For 9 crystals of space group Cm, the band gap and effective hole mass were obtained from LAK calculations carried out in VASP, and the results are compiled below. Structural relaxation was performed separately, using PBEsol, before the properties were computed. Mean atomic masses were obtained from the formulae rather than from the calculations.

| crystal | mean atomic mass (u) | band gap (eV) | hole mass (mₑ) |
|---|---|---|---|
| Al3AsP2 | 36.30 | 2.427 | 0.44 |
| YScN2 | 40.47 | 0.615 | 0.39 |
| AlGa6InN8 | 42.01 | 2.305 | 0.67 |
| MgZnCd4O6 | 52.94 | 0.897 | 0.53 |
| Al3In3As2P4 | 58.26 | 2.077 | 0.36 |
| GaIn2P3 | 65.38 | 1.783 | 0.25 |
| AlIn2AsP2 | 65.58 | 2.026 | 0.32 |
| Be3CdTe4 | 81.23 | 2.180 | 0.40 |
| Al4BiSb3 | 85.27 | 1.218 | 0.20 |

Crystals with a higher mean atomic mass tend to show a smaller effective hole mass. This tendency is not followed by AlGa6InN8 and Al3AsP2. Although the mean atomic mass of AlGa6InN8 is higher (42.01 u against 36.30 u), its effective hole mass of 0.67 mₑ is larger than the 0.44 mₑ of Al3AsP2. Among the crystals listed, AlGa6InN8 exhibits the largest effective hole mass, at 0.67 mₑ, while Al4BiSb3 exhibits the smallest, at 0.20 mₑ.